The table lists the ionisation energy and minimum direct gap of 6 films with (10-10) faces. All values were calculated with HSE06 in VASP. All structures had first been relaxed with LDA.

| crystal | crystal structure | film | ionisation energy (eV) | minimum direct gap (eV) |
|---|---|---|---|---|
| GeS2(10-10) | P3_221 | 11.5 Å | 6.9 | 3.06 |
| ZnS(10-10) | wurtzite | 6.5 Å | 6.5 | 3.68 |
| AlAs(10-10) | wurtzite | 10.3 Å | 5.8 | 2.39 |
| InN(10-10) | wurtzite | 9.1 Å | 5.6 | 1.04 |
| Al5InSb6(10-10) | P31m | 13.1 Å | 5.3 | 1.87 |
| InSb(10-10) | wurtzite | 15.7 Å | 4.8 | 1.13 |

The table shows a link between the two properties. A larger minimum direct gap mostly comes with a higher ionisation energy. ZnS(10-10) and GeS2(10-10) go against this tendency. The minimum direct gap of ZnS(10-10) is larger, 3.68 eV against 3.06 eV. Yet its ionisation energy is lower, 6.5 eV against 6.9 eV. Of all crystals in the table, GeS2(10-10) has the highest ionisation energy, at 6.9 eV. The lowest ionisation energy belongs to InSb(10-10), at 4.8 eV.